### Minimum direct gaps calculated for crystals of space group Pm-3m

Calculations with GLLB-SC in GPAW give the minimum direct gaps of the 12 crystals of space group Pm-3m listed in the table below. All crystal structures were first relaxed with a different method, namely PBEsol, and then used in these calculations. The mean atomic mass in the table is not a result of the calculations. It follows directly from the formula.

```
crystal  mean atomic mass (u)  minimum direct gap (eV)
Mg3ZnO4                    25                     5.28
Ca3PN                      33                     2.43
ScAl3N4                    23                     4.15
K3IO                       52                     4.41
Ca3BiN                     69                     1.56
K3BrO                      43                     4.39
K3AuO                      66                     3.01
Mg3CdO4                    31                     4.79
Sr3AsN                     70                     2.00
Ca3AsN                     42                     2.25
Sr3BiN                     97                     1.52
Sr3SbN                     80                     1.56
```

On the whole, the minimum direct gap is smaller where the mean atomic mass is higher. This is a tendency, not a strict law. Compare K3IO with Ca3PN. The mean atomic mass is 52 u for K3IO and 33 u for Ca3PN, so that of K3IO is higher. Even so, the minimum direct gap of K3IO, 4.41 eV, is larger than that of Ca3PN, 2.43 eV. Consider the series Sr3AsN 2.00 eV, Sr3SbN 1.56 eV, Sr3BiN 1.52 eV. One element is replaced by the next one down its group, and each time the minimum direct gap decreases. Among the 5 crystals that contain oxygen, the mean minimum direct gap is 4.38 eV. The remaining crystals have a mean of 2.21 eV.